For this numerical experiment the Fermi velocity and density of states near the Fermi level of 7 crystals that contain niobium were calculated with MS2, using GPAW, and the results are collected in the following table. Before these calculations, the crystal structures had been relaxed with PBEsol. The mean atomic mass is included for comparison. It follows from the formula and is not an outcome of the calculations.

```
crystal                mean Fermi velocity (×10⁵ m/s)  mean atomic mass (u)  DOS within 0.2 eV of the Fermi level (states/eV per atom)
NbSiC2 (R3m)                                    3.389                    36                                                       0.44
TiNbN2 (P-6m2)                                  2.453                    42                                                       0.61
NbC (WC type)                                   3.669                    52                                                       0.81
NbNiSi (half-Heusler)                           3.370                    60                                                       0.83
NbAs (WC type)                                  3.416                    84                                                       0.19
NbMo2 (CdI2 type)                               5.896                    95                                                       0.84
TaNbGe2 (Pmm2)                                  6.473                   105                                                       0.37
```

The mean atomic mass and the Fermi velocity broadly rise together: crystals whose mean atomic mass is higher usually also have a higher Fermi velocity. One pair that departs from this trend is TiNbN2 and NbSiC2. Although the mean atomic mass of TiNbN2 is higher (42 u compared with 36 u), its Fermi velocity of 2.453 ×10⁵ m/s is lower than the 3.389 ×10⁵ m/s found for NbSiC2. The Fermi velocity of TaNbGe2, 6.473 ×10⁵ m/s, is the highest in the set, whereas that of TiNbN2, 2.453 ×10⁵ m/s, is the lowest.